Density and volume per atom of crystals of space group Pc

The density and volume per atom given below for 9 crystals of space group Pc were obtained from PBEsol calculations performed with VASP.

| crystal | density (g/cm³) | volume per atom (Å³) |
|---|---|---|
| Cu3PS4 | 4.18 | 17.375 |
| In4SbAs3 | 5.62 | 29.785 |
| ZnAg2SiO4 | 6.06 | 12.787 |
| KH2Br2ClO | 2.71 | 22.073 |
| AlGaInAs3 | 4.94 | 24.464 |
| CdPdP4 | 5.32 | 17.825 |
| ZnCd2HgS4 | 5.48 | 23.436 |
| CdCu2SnSe2S2 | 5.39 | 22.346 |
| KH2Br3O | 3.03 | 23.217 |

No clear relation between the density and the volume per atom is apparent in this table. Densities are computed as the ratio of mean atomic mass (u) to volume per atom (Å³), multiplied by 1.6605 to give values in g/cm³. The values of volume per atom span the interval between 12.787 Å³, for ZnAg2SiO4, and 29.785 Å³, for In4SbAs3.